For 7 crystals of space group P4/mbm, the table gives the formation energy and net spin moment per atom as calculated with PBE+U. The calculations were run in VASP 6.6.1. The mean atomic mass in the table is not a result of the calculations. It follows directly from the formula.

```
crystal	formation energy (eV/atom)	net moment per atom (μB)	mean atomic mass (u)
KNa2NiF5	-2.572	0.22	26.5
CsK2MnF5	-2.878	0.56	40.1
CsRb2MnF7	-2.917	0.27	44.7
Gd2MgNi2	-0.327	2.94	91.2
Eu2Ni2Sn	-0.246	2.83	108.0
Eu2Pd2Sn	-0.664	2.85	127.1
Eu2Pt2Sn	-0.777	2.83	162.6
```

The smallest net spin moment per atom belongs to KNa2NiF5, at 0.22 μB. The largest belongs to Gd2MgNi2, at 2.94 μB. There is a general tendency for the formation energy and the net spin moment per atom to rise together, though not in every case. Eu2Ni2Sn and Eu2Pd2Sn go against this. The formation energy of Eu2Ni2Sn is higher (-0.246 eV/atom against -0.664 eV/atom), but its net spin moment per atom is smaller than that of Eu2Pd2Sn (2.83 μB against 2.85 μB). Taking the 3 crystals that contain fluorine on their own, their net spin moment per atom averages 0.35 μB, against 2.86 μB for the rest.